# Calculated minimum optical phonon frequency and band gap for crystals of space group C2/m

Listed here are 7 crystals of space group C2/m together with their minimum optical phonon frequency and band gap, which were obtained from PBEsol calculations in the unnamed code.

\begin{tabular}{lrr}
\hline
crystal & min. optical phonon at Γ (cm⁻¹) & band gap (eV) \\
\hline
K2WO4 & 27.86 & 4.571 \\
Lu2C2O7 & -328.34 & 4.028 \\
SnCO4 & -296.64 & 1.404 \\
Nb4Cu2O11 & -37.74 & 0.517 \\
Ta2Cl & -105.53 & 0.000 \\
TaNbAl6 & 145.91 & 0.000 \\
BaSe3 & -161.87 & 0.000 \\
\hline
\end{tabular}

A mean band gap of 2.630 eV is found for the 4 entries that contain oxygen, while the remaining entries give 0.000 eV. Within this set, the minimum optical phonon frequency does not follow the band gap in any obvious way. For the phonon frequencies tabulated here, negative values correspond to imaginary modes. Such modes indicate that this form of the structure is not stable.